This table covers 8 films that contain aluminium. The columns give surface energy and mean nearest-neighbour distance, calculated with SevenNet-0 using SevenNet.

| crystal | crystal structure | film | surface energy (J/m²) | mean nearest-neighbour distance (Å) |
|---|---|---|---|---|
| Ga3AlAs4(11-20) | P3m1 | 4.0 Å | 0.42 | 2.445 |
| Y3Al2(100) | P4_2/mnm | 4.1 Å | 1.00 | 2.965 |
| AlCo(001) | P2_13 | 6.8 Å | 2.11 | 2.352 |
| AlSb(110) | zinc blende | 19.8 Å | 0.46 | 2.679 |
| ZnAl3FeNi3(110) | P4mm | 6.2 Å | 1.47 | 2.433 |
| VAlFeCo(110) | F-43m | 8.0 Å | 1.92 | 2.407 |
| Al3Ga2Sb5(11-20) | R3m | 8.8 Å | 0.41 | 2.656 |
| Al2CoPt(110) | P4/mmm | 4.2 Å | 1.65 | 2.452 |

The largest mean nearest-neighbour distance belongs to Y3Al2(100). The smallest belongs to AlCo(001). Where the surface energy is higher, the mean nearest-neighbour distance is usually smaller. One exception involves Y3Al2(100) and Ga3AlAs4(11-20). Of the two, Y3Al2(100) has the higher surface energy, 1.00 J/m² to 0.42 J/m². Its mean nearest-neighbour distance, at 2.965 Å, is larger than the 2.445 Å of Ga3AlAs4(11-20).